# Computed maximum atomic spin moment and work function of films with (11-20) faces

Using r2SCAN in VASP, we computed the maximum atomic spin moment and work function of 12 films with (11-20) faces. The table summarizes these results. All structures had been relaxed with PBEsol before these calculations.

```json
[
  {"crystal": "CrCuSe2(11-20)", "crystal structure": "R3m", "film": "5.5 Å", "max. spin moment of an atom (μB)": 3.42, "work function (eV)": 5.18},
  {"crystal": "CrCuS2(11-20)", "crystal structure": "R3m", "film": "3.5 Å", "max. spin moment of an atom (μB)": 3.12, "work function (eV)": 5.01},
  {"crystal": "Ni3Cu2Pt(11-20)", "crystal structure": "–", "film": "7 Å, Pt at the surface", "max. spin moment of an atom (μB)": 0.85, "work function (eV)": 4.83},
  {"crystal": "FeNiPt(11-20)", "crystal structure": "P3m1", "film": "4.0 Å", "max. spin moment of an atom (μB)": 3.19, "work function (eV)": 4.52},
  {"crystal": "CoRh(11-20)", "crystal structure": "R-3m", "film": "9.1 Å", "max. spin moment of an atom (μB)": 2.17, "work function (eV)": 4.39},
  {"crystal": "CoNi(11-20)", "crystal structure": "WC type", "film": "6.1 Å", "max. spin moment of an atom (μB)": 2.11, "work function (eV)": 4.39},
  {"crystal": "CrTe(11-20)", "crystal structure": "NiAs type", "film": "6.1 Å", "max. spin moment of an atom (μB)": 3.97, "work function (eV)": 4.34},
  {"crystal": "NiCu(11-20)", "crystal structure": "–", "film": "7 Å, Cu at the surface", "max. spin moment of an atom (μB)": 0.69, "work function (eV)": 4.33},
  {"crystal": "FeNi(11-20)", "crystal structure": "WC type", "film": "6.2 Å", "max. spin moment of an atom (μB)": 3.16, "work function (eV)": 4.16},
  {"crystal": "TaVN2(11-20)", "crystal structure": "P-6m2", "film": "8.5 Å", "max. spin moment of an atom (μB)": 1.39, "work function (eV)": 4.10},
  {"crystal": "CaMn2P2(11-20)", "crystal structure": "P-3m1", "film": "3.7 Å", "max. spin moment of an atom (μB)": 3.21, "work function (eV)": 3.40},
  {"crystal": "SrMn2P2(11-20)", "crystal structure": "P-3m1", "film": "3.8 Å", "max. spin moment of an atom (μB)": 3.25, "work function (eV)": 2.92}
]
```

The maximum atomic spin moment spans from 0.69 μB for NiCu(11-20) to 3.97 μB for CrTe(11-20). We find no clear trend between the maximum atomic spin moment and the work function.